### Calculated work function and density of states near the Fermi level of single layers

This table brings together 8 single layers and reports their work function and density of states near the Fermi level, which we compute with rSCAN in GPAW 26.7.0. The structures we use had previously been relaxed with a different method, PBEsol.

```
crystal	work function (eV)	DOS within 0.2 eV of the Fermi level (states/eV per atom)
PdBr2	5.56	2.04
NbSe2	5.70	0.85
ReMoS4	4.68	0.47
ReMoSe4	4.47	0.41
NbSnS4	6.16	0.38
WSnSe4	5.34	0.37
Nb2ReS6	5.94	0.35
CrPbTe3	4.98	0.30
```

CrPbTe3 has the lowest density of states near the Fermi level of the set and PdBr2 the highest, with 0.30 states/eV per atom and 2.04 states/eV per atom. We find no clear connection between the density of states near the Fermi level and the work function among these crystals.